The table below lists the density of states near the Fermi level and work function of 7 films that contain titanium, all calculated with PBE in the unnamed code.

```
crystal	crystal structure	film	DOS within 0.2 eV of the Fermi level (states/eV per atom)	work function (eV)
ZrTiSi2(010)	Pmn2_1	20.3 Å	0.492	2.621
Lu2Ti3H10(110)	–	8 Å, Lu at the surface	0.442	2.777
Ti2BC(100)	–	9 Å, Ti at the surface	0.368	3.150
TiH2(110)	fluorite	10.9 Å	0.548	3.186
Ti2O(10-11)	–	11 Å, Ti at the surface	0.589	3.473
Zr3TiRuW2Si2(010)	–	12 Å, Ti at the surface	0.895	3.624
TiCo2Hg(110)	Heusler	4.3 Å	1.097	4.347
```

There is a general tendency for the density of states near the Fermi level to be higher where the work function is larger, with some exceptions. It doesn't hold for Ti2BC(100) and ZrTiSi2(010). With 3.150 eV against 2.621 eV, Ti2BC(100) has the larger work function of the two, yet its density of states near the Fermi level (0.368 states/eV per atom) is lower than that of ZrTiSi2(010) (0.492 states/eV per atom).